### Calculated maximum gap near the Fermi level and distance to the site's neighbours for point defects in crystals that contain zirconium

This table gives 7 point defects in crystals that contain zirconium with their maximum gap near the Fermi level and distance to the site's neighbours, calculated in the unnamed code with PBEsol.

| crystal | crystal structure | defect | max. gap near the Fermi level (eV) | mean distance to neighbours (Å) |
|---|---|---|---|---|
| ZrPI | – | 6.25% Te, sheet | 1.4 | 2.9394 |
| BaZrO3 | P6_3/mmc | Cl-doped, cell of 30 atoms | 3.2 | 2.8404 |
| ZrSiO4 | I4_1/amd | Y-doped, cell of 48 atoms | 4.6 | 2.3005 |
| Ba3ZrHf2O9 | P4/mmm | Bi-doped, cell of 30 atoms | 1.5 | 2.2159 |
| Ba2ZrHfO6 | P4/mmm | 16.7% F | 3.4 | 2.1981 |
| ZrHfO4 | I-4m2 | Ta-doped, cell of 30 atoms | 3.9 | 2.0080 |
| ZrHfTi2O8 | Cmm2 | 12.5% V | 1.5 | 1.9475 |

The largest maximum gap near the Fermi level belongs to Y-doped ZrSiO4 (4.6 eV), the smallest maximum gap near the Fermi level to ZrPI with 6.25% Te (1.4 eV). Between maximum gap near the Fermi level and distance to the site's neighbours the table shows no evident link.